**Values of mean nearest-neighbour distance and density in crystals that contain germanium**

What follows is a table of mean nearest-neighbour distance and density for 14 crystals that contain germanium, computed with PBEsol in VASP 6.6.1. I should add that the mean atomic mass was not calculated in the runs. You get it from the formula alone.

| crystal | mean nearest-neighbour distance (Å) | mean atomic mass (u) | density (g/cm³) |
|---|---|---|---|
| LaPtGe (I4_1md) | 2.72 | 135.54 | 10.0 |
| AuPtGe2 (Pnnm) | 2.59 | 134.33 | 12.5 |
| MgZnGe2Te6 (Pm) | 2.77 | 100.05 | 5.9 |
| ZnAu2GeSe2S2 (Fmm2) | 2.36 | 94.25 | 7.0 |
| La2Zn3Pd4Ge3 (P6/mmm) | 2.71 | 93.13 | 8.6 |
| Ta2Si3Ge (Amm2) | 2.69 | 86.46 | 9.7 |
| CaCu2GeSe4 (I-42m) | 2.45 | 69.46 | 4.9 |
| MoSiGe (Cmcm) | 2.62 | 65.55 | 7.7 |
| Si5Ge6Pb (Cm) | 2.42 | 65.28 | 4.8 |
| TiGe (P4/nmm) | 2.56 | 60.25 | 6.3 |
| Ni4SiGe (P-6) | 2.33 | 55.91 | 8.3 |
| SiGePb2O8 (Cmm2) | 1.89 | 53.59 | 8.0 |
| ZnBeGeSnP4 (I-4) | 2.27 | 48.70 | 4.1 |
| Ca6GeSnO2 (P4/mmm) | 2.56 | 46.38 | 3.6 |

The mean nearest-neighbour distance ranges from 1.89 Å for SiGePb2O8 up to 2.77 Å for MgZnGe2Te6. The mean atomic mass and the mean nearest-neighbour distance mostly move together in this table, with a higher mean atomic mass usually meaning a larger mean nearest-neighbour distance. An example that does not fit is ZnAu2GeSe2S2, whose mean atomic mass of 94.25 u is higher than the 65.55 u of MoSiGe, while its mean nearest-neighbour distance, at 2.36 Å, is smaller than the 2.62 Å of MoSiGe.